The table reports transverse speed of sound and lattice parameter a for 11 crystals of space group Pm-3m. These values were not measured but calculated, with LDA in GPAW.

| crystal | transverse speed of sound (km/s) | a (Å) |
|---|---|---|
| Mg3PbSe4 | 2.608 | 5.6180 |
| Ca3AsCl3 | 3.233 | 5.5997 |
| Ca3PCl3 | 3.541 | 5.5401 |
| Ti3InC | 4.049 | 4.1597 |
| Ca3AsN | 4.139 | 4.6559 |
| Hf3NbC4 | 4.196 | 4.5353 |
| HfNb3C4 | 4.840 | 4.4539 |
| CeB6 | 5.018 | 4.0583 |
| Mg3ZnO4 | 5.091 | 4.1748 |
| SrB6 | 5.736 | 4.1369 |
| CaB6 | 5.864 | 4.0893 |

The transverse speed of sound is highest for CaB6 (5.864 km/s) and lowest for Mg3PbSe4 (2.608 km/s). An inverse relation between lattice parameter a and transverse speed of sound is seen: the crystals with a larger lattice parameter a mostly show a lower transverse speed of sound. An exception to this tendency is provided by Hf3NbC4 and Ti3InC: Hf3NbC4 has the larger lattice parameter a of the two (4.5353 Å against 4.1597 Å), yet its transverse speed of sound (4.196 km/s) is higher than that of Ti3InC (4.049 km/s). Averaged over the 3 crystals that contain boron, the transverse speed of sound is 5.539 km/s. For the other crystals, the average is 3.962 km/s. For Ti3InC and SrB6, the lattice parameter a is almost identical (4.1597 Å against 4.1369 Å), whereas the transverse speed of sound differs clearly (4.049 km/s against 5.736 km/s).